**Longitudinal speed of sound and mean nearest-neighbour distance calculated for crystals of space group P4/mmm that contain germanium**

For 19 crystals of space group P4/mmm that contain germanium, the longitudinal speed of sound and mean nearest-neighbour distance were obtained from SevenNet-l3i5 calculations carried out in SevenNet 0.13.0, and the results are compiled below.

```
crystal,longitudinal speed of sound (km/s),mean nearest-neighbour distance (Å)
Sr2SiGeO6,7.654,2.0150
La2MgGeO6,6.587,2.0574
ZrTiGe2O6,7.137,2.0903
Ba2HfGeO6,6.170,2.1673
Ba2GePbO6,5.303,2.1761
ZrHfGe2O6,6.278,2.1855
FeGe2,4.563,2.4817
Ca6SiGeO2,6.415,2.5549
NiRuGe2,4.520,2.5739
Ca6GeSnO2,5.462,2.5943
Mn6GeSn,4.765,2.6199
VAl2Ge,5.421,2.7542
Mg4SiGe,5.937,2.7593
Mg4GeSn,4.488,2.8302
GeSnS2,4.548,2.8315
VCd2Ge,3.203,2.8738
GePbSeS,3.893,2.9314
GeSnSe2,4.011,2.9437
GeSnTe2,3.673,3.1093
```

The largest mean nearest-neighbour distance is found for GeSnTe2 (3.1093 Å), the smallest for Sr2SiGeO6 (2.0150 Å). A broad inverse correlation between longitudinal speed of sound and mean nearest-neighbour distance is observed, with a higher longitudinal speed of sound mostly going together with a smaller mean nearest-neighbour distance. An exception is provided by Mg4SiGe and FeGe2: Mg4SiGe has the higher longitudinal speed of sound (5.937 km/s against 4.563 km/s), yet its mean nearest-neighbour distance is larger (2.7593 Å against 2.4817 Å). A similar exception is presented by Ca6SiGeO2 and Ba2GePbO6. For Ca6SiGeO2, a higher longitudinal speed of sound was calculated (6.415 km/s, compared with 5.303 km/s for Ba2GePbO6), but the mean nearest-neighbour distance obtained for Ca6SiGeO2 (2.5549 Å) is larger than that of Ba2GePbO6, which amounts to 2.1761 Å.